## Net spin moment per atom and degree of spin polarisation near the Fermi level computed for crystals of four elements

Here are 21 crystals of four elements with their net spin moment per atom and degree of spin polarisation near the Fermi level. The values were calculated with AM05, using SIESTA. For the crystal structures, a relaxation with another method, PBEsol, was done first. The mean atomic mass is not a result of the calculations. It follows directly from the formula.

| crystal | structure | net moment per atom (μB) | degree of spin polarisation (%) | mean atomic mass (u) |
|---|---|---|---|---|
| Sr2HgOsO6 | Fm-3m | 0.2 | 94 | 66.21 |
| Sr2CdOsO6 | Fm-3m | 0.2 | 86 | 57.39 |
| Ba2CuMoSe6 | I4/m | 0.1 | 82 | 90.80 |
| Sr2ZrRuO6 | I4/m | 0.2 | 79 | 46.35 |
| La2ScFeO6 | P4/mmm | 0.2 | 76 | 47.46 |
| ZnCo3Au3Pd | P4mm | 0.7 | 75 | 117.44 |
| ZnCo3PdPt3 | P4mm | 0.8 | 65 | 116.73 |
| HfCr2CN2 | I4/mmm | 0.8 | 60 | 53.75 |
| Fe3CoNiPd | Amm2 | 1.7 | 55 | 65.26 |
| MnFe2Ni5Pt2 | P4mm | 1.2 | 33 | 85.03 |
| AlFe3Ni3Sb | Amm2 | 0.8 | 32 | 61.54 |
| MnCo3Pd2Pt2 | Pmmm | 1.1 | 27 | 104.34 |
| La2ZrCoO6 | P4/mmm | 0.0 | 21 | 52.40 |
| MnPd2Pt2Ru3 | Pmmm | 0.2 | 20 | 120.14 |
| MnCo2Ni4Pt | Pmm2 | 1.0 | 20 | 75.33 |
| CoNiMo2Si2 | R-3m | 0.2 | 16 | 60.95 |
| Li2FeCoO4 | P2/m | 0.6 | 11 | 24.08 |
| CoNiW2Si2 | R-3m | 0.2 | 6 | 90.25 |
| Ba2ZrRuO6 | P4/mmm | 0.0 | 3 | 56.29 |
| KScCo2O6 | P4/mmm | 0.2 | 3 | 29.79 |
| BaSrRu2O6 | Imm2 | 0.2 | 1 | 52.31 |

Sr2HgOsO6 has the highest degree of spin polarisation near the Fermi level in the table, at 94 %. The lowest degree of spin polarisation near the Fermi level belongs to BaSrRu2O6, at 1 %. The mean atomic mass does not follow the degree of spin polarisation near the Fermi level in any obvious way in this set. With a degree of spin polarisation near the Fermi level of 76 %, La2ScFeO6 is very close to ZnCo3Au3Pd at 75 %. Even so, the mean atomic mass of La2ScFeO6 is 47.46 u, clearly apart from the 117.44 u of ZnCo3Au3Pd.